For this part of the work we calculated the lattice parameter a and density of 6 crystals of space group P-6 that contain germanium, using PBEsol as implemented in CP2K, and the results are collected in the table below. The mean atomic mass depends only on the formula, so it is not an outcome of the calculations.

| crystal | a (Å) | mean atomic mass (u) | density (g/cm³) |
|---|---|---|---|
| Hf3Rh3SiGe2 | 6.51 | 113.06 | 11.74 |
| Hf3Rh3Si2Ge | 6.50 | 108.11 | 11.45 |
| Pd6Si2Ge | 6.56 | 85.26 | 9.85 |
| Hf3Ge3N8 | 8.52 | 61.82 | 7.01 |
| Ge3Sn3N8 | 8.48 | 49.01 | 5.58 |
| Si3Ge3N8 | 7.87 | 29.59 | 4.26 |

Of all the entries, Hf3Ge3N8 shows the largest lattice parameter a, namely 8.52 Å, and Hf3Rh3Si2Ge the smallest, namely 6.50 Å. In most cases, the crystals whose density is higher are those whose lattice parameter a is smaller. The comparison between Hf3Ge3N8 and Si3Ge3N8 runs the other way. Although the density of Hf3Ge3N8 is higher, at 7.01 g/cm³ against 4.26 g/cm³, its lattice parameter a is larger, at 8.52 Å against 7.87 Å. The 3 crystals that contain nitrogen have a mean lattice parameter a of 8.29 Å, against 6.52 Å for the remaining ones.